## Calculated elastic constant C13, transverse speed of sound and elastic constant C12 of crystals of space group P3m1

This table covers 16 crystals of space group P3m1. For each of them it gives the elastic constant C13, transverse speed of sound and elastic constant C12. The values come from PBEsol calculations run in the unnamed code.

```
crystal      C13 (GPa)  transverse speed of sound (km/s)  C12 (GPa)
Al5GaAs3P3       41.17                               3.6       49.8
Ge11Pb           29.84                               2.5       40.4
HfTa2SiC4       151.78                               2.6      133.4
TiCoN2          174.85                               4.1      186.7
Nb2CoNi2Si4     141.49                               3.1      143.6
Ga2BSbAs2        33.78                               3.1       41.5
TaV2CN2         137.01                               4.8      205.6
ZrHfNb2N4       181.16                               4.2      168.5
GaB2P3           60.17                               4.9       52.7
HfMoN           150.50                               3.3      114.1
AlAgS2           58.45                               2.8       52.5
HfWN            185.63                               3.0      122.2
AlGaBiP          31.80                               2.2       44.8
Ga4B2Sb3As3      39.58                               2.4       50.7
Al4SbAs2P        35.20                               3.2       47.0
Zn2TeSe          31.98                               2.1       41.3
```

- The elastic constant C12 and the elastic constant C13 tend to rise together. This holds for most, though not necessarily all, entries.
- Compare TaV2CN2 with HfWN. TaV2CN2 has the higher elastic constant C12 of the two, 205.6 GPa against 122.2 GPa. Its elastic constant C13 is still lower, 137.01 GPa against 185.63 GPa. This pair is an exception.
- The 5 crystals that contain nitrogen have a mean elastic constant C12 of 159.4 GPa. The others have a mean of 63.4 GPa.
- Sorted by elastic constant C12, the table starts with Ge11Pb at 40.4 GPa. It ends with TaV2CN2 at 205.6 GPa.